Calculated band gaps of crystals that contain selenium

For this part of the work we calculated the band gaps of 10 crystals that contain selenium, using revTPSS as implemented in VASP, and the results are collected in the table below. All calculations start from structures that had previously been relaxed with LDA. Unlike the other columns, the mean atomic mass was not calculated but taken from the formula of each crystal.

```
crystal            mean atomic mass (u)  band gap (eV)
Mg5SeS4 (I4/mmm)                  32.87            2.9
MgZnCd4Se3S3 (Pm)                 72.70            1.3
MgZnCd4Se6 (Pm)                   84.43            1.2
ZnCdSeS (P3m1)                    72.21            0.9
SrAu2Se4 (I4_1/a)                113.92            0.5
Au2PbSe4 (I4_1/a)                131.00            0.0
Cd5SeS4 (I4/mmm)                  76.93            0.0
SrNbSeO2 (P4/mmm)                 58.30            0.0
Ge5SeS4 (I4/mmm)                  57.04            0.0
GaAgSeO (R3m)                     68.14            0.0
```

Knowing the mean atomic mass of a crystal in this table tells us little about its band gap. The 3 crystals that contain magnesium have a mean band gap of 1.8 eV, against 0.2 eV for the remaining ones.